HSE06 calculations in VASP 6.6.1 gave the ionisation energy, band gap and surface energy listed here for 15 films with (11-20) faces.

| crystal | crystal structure | film | ionisation energy (eV) | band gap (eV) | surface energy (J/m²) |
|---|---|---|---|---|---|
| MgTe(11-20) | NiAs type | 8.4 Å | 6.310 | 2.55 | 0.229 |
| MgS(11-20) | wurtzite | 10.1 Å | 7.146 | 4.51 | 0.588 |
| ZnAlAsSe(11-20) | R3m | 6.0 Å | 6.000 | 1.77 | 0.628 |
| BaNiF6(11-20) | R-3m | 3.7 Å | 10.251 | 4.08 | 0.251 |
| AlCdAsSe(11-20) | R3m | 6.2 Å | 5.859 | 1.78 | 0.536 |
| In2O3(11-20) | R-3c | 11.0 Å | 7.563 | 2.01 | 1.386 |
| ZnAl4As4Se(11-20) | R3m | 8.0 Å | 5.904 | 1.98 | 0.716 |
| ZnHgS2(11-20) | R3m | 4.0 Å | 6.500 | 2.89 | 0.199 |
| CsIBr2(11-20) | R-3m | 9.6 Å | 6.575 | 2.86 | 0.054 |
| ScBN2(11-20) | P3m1 | 9.1 Å | 2.979 | 1.77 | -2.167 |
| MgTiO3(11-20) | R3c | 7.6 Å | 8.037 | 4.76 | 1.430 |
| AlInAs2(11-20) | P3m1 | 8.3 Å | 5.724 | 2.15 | 0.540 |
| MgSnPbSe3(11-20) | P3m1 | 8.3 Å | 5.172 | 1.95 | 0.193 |
| Mg3N2(11-20) | R-3c | 10.8 Å | 3.292 | 1.36 | 1.672 |
| ZnInAsTe(11-20) | R3m | 10.7 Å | 5.472 | 1.52 | 0.419 |

Across these crystals, ionisation energy and surface energy do not follow each other in any clear way. Mg3N2(11-20) tops the table in surface energy with 1.672 J/m², while ScBN2(11-20) is at the bottom with -2.167 J/m².